Using PBE0@PBE in GPAW, we computed the minimum direct gaps of 10 crystals of space group Pmn2_1 that contain oxygen. The table summarizes these results. We used structures relaxed previously with PBE. Unlike the other columns, the mean atomic mass comes from the formula.

| crystal | mean atomic mass (u) | minimum direct gap (eV) |
|---|---|---|
| ZnCdO2 | 52.4 | 2.17 |
| HfWO5 | 63.2 | 3.26 |
| ZnGeO2 | 42.5 | 3.81 |
| InHO2 | 37.0 | 3.95 |
| GaHO2 | 25.7 | 5.36 |
| TaNbO5 | 50.6 | 5.48 |
| CdSO4 | 34.7 | 5.90 |
| LuHO2 | 52.0 | 7.25 |
| YHO2 | 30.5 | 7.35 |
| AlHO2 | 15.0 | 8.20 |

At 8.20 eV, AlHO2 shows the largest minimum direct gap of the set. ZnCdO2 shows the smallest, with 2.17 eV. We observe an inverse trend between the minimum direct gap and the mean atomic mass. Exceptions may occur. LuHO2 and InHO2 form an exception. LuHO2 leads in minimum direct gap, with 7.25 eV against 3.95 eV. Its mean atomic mass is higher nonetheless, with 52.0 u against 37.0 u. The trend likewise fails for CdSO4 and GaHO2. With 5.90 eV against 5.36 eV, CdSO4 has the larger minimum direct gap. The mean atomic mass of CdSO4 (34.7 u) is still higher than that of GaHO2 (25.7 u). The minimum direct gap decreases monotonically in AlHO2 8.20 eV, GaHO2 5.36 eV, InHO2 3.95 eV, where one element goes down its group. The 5 crystals that contain hydrogen have a mean minimum direct gap of 6.42 eV. The remaining crystals average 4.12 eV.